Calculated density and mean nearest-neighbour distance for crystals that contain cobalt

What follows are calculated density and mean nearest-neighbour distance for 17 crystals that contain cobalt. I did the calculations in UPET at the PET-OMAD-S level. The mean atomic mass I list is simply worked out from the formula of each crystal.

<table>
<tr><th>crystal</th><th>structure</th><th>density (g/cm³)</th><th>mean atomic mass (u)</th><th>mean nearest-neighbour distance (Å)</th></tr>
<tr><td>YCoO3</td><td>R-3c</td><td>6.5</td><td>39.2</td><td>1.959</td></tr>
<tr><td>MgCo6P4</td><td>P-6m2</td><td>6.9</td><td>45.6</td><td>2.252</td></tr>
<tr><td>VCoSi</td><td>Pnma</td><td>6.5</td><td>46.0</td><td>2.309</td></tr>
<tr><td>CoNiMoSi3</td><td>R3m</td><td>6.2</td><td>49.6</td><td>2.318</td></tr>
<tr><td>Al10Co3PtRh</td><td>Pm</td><td>5.3</td><td>49.6</td><td>2.434</td></tr>
<tr><td>Al3Co2Rh</td><td>P-3m1</td><td>7.0</td><td>50.3</td><td>2.455</td></tr>
<tr><td>Co3Si</td><td>P6_3/mmc</td><td>8.4</td><td>51.2</td><td>2.407</td></tr>
<tr><td>Al2CoRu</td><td>P4/mmm</td><td>7.2</td><td>53.5</td><td>2.517</td></tr>
<tr><td>TiCo2IrSi4</td><td>Pm</td><td>7.9</td><td>58.8</td><td>2.400</td></tr>
<tr><td>TiAlCoRh</td><td>P4mm</td><td>7.6</td><td>59.2</td><td>2.529</td></tr>
<tr><td>Co8SiGe3</td><td>P-6m2</td><td>9.1</td><td>59.8</td><td>2.317</td></tr>
<tr><td>TiCoNi2Ge4</td><td>Pm</td><td>7.7</td><td>64.3</td><td>2.378</td></tr>
<tr><td>TaNbCo6</td><td>P4/mmm</td><td>11.3</td><td>78.4</td><td>2.537</td></tr>
<tr><td>MnCoNiW</td><td>Fmmm</td><td>12.9</td><td>89.1</td><td>2.431</td></tr>
<tr><td>NbCoSb</td><td>half-Heusler</td><td>8.8</td><td>91.2</td><td>2.556</td></tr>
<tr><td>Al4CoOs3</td><td>Im-3m</td><td>11.8</td><td>92.2</td><td>2.564</td></tr>
<tr><td>Zr4In5Co2</td><td>P2/m</td><td>8.1</td><td>96.1</td><td>2.689</td></tr>
</table>

As far as I can see, mean atomic mass and mean nearest-neighbour distance tend to rise together here. I'd point out Co8SiGe3 and Al10Co3PtRh as a counterexample. Co8SiGe3 has a mean atomic mass of 59.8 u and Al10Co3PtRh one of 49.6 u, while their mean nearest-neighbour distances are 2.317 Å and 2.434 Å, so the mean nearest-neighbour distance of Co8SiGe3 is smaller. The mean nearest-neighbour distance ranges from 1.959 Å for YCoO3 up to 2.689 Å for Zr4In5Co2.